**Films with (110) faces and their work function and density of states near the Fermi level**

Below, 10 films with (110) faces are compared by their work function and density of states near the Fermi level. Every entry is a calculated result, obtained with PBE in Quantum ESPRESSO.

| crystal | crystal structure | film | work function (eV) | DOS within 0.2 eV of the Fermi level (states/eV per atom) |
|---|---|---|---|---|
| Al3Cu5Au2(110) | – | 10 Å, Au at the surface | 4.91 | 0.3 |
| TiNbCN(110) | P4/mmm | 4.4 Å | 3.06 | 0.4 |
| TaB(110) | – | 11 Å, Ta at the surface | 4.27 | 0.5 |
| MgNi2Sn(110) | Heusler | 8.7 Å | 4.10 | 0.6 |
| HfN(110) | rock salt | 4.8 Å | 3.71 | 0.7 |
| TiAlNi2(110) | Heusler | 8.3 Å | 4.23 | 0.7 |
| La2CuSi(110) | P4/mmm | 10.3 Å | 3.06 | 0.8 |
| TiFe2Mo(110) | P4/mmm | 4.2 Å | 4.40 | 1.0 |
| Hf2CuPt(110) | P4/mmm | 7.0 Å | 4.03 | 1.1 |
| Nb(110) | bcc | 4.7 Å | 4.43 | 1.4 |

No clear trend connects the work function with the density of states near the Fermi level here. With work functions of 4.10 eV and 4.03 eV, MgNi2Sn(110) and Hf2CuPt(110) are close in work function. In density of states near the Fermi level they are far apart, at 0.6 states/eV per atom and 1.1 states/eV per atom.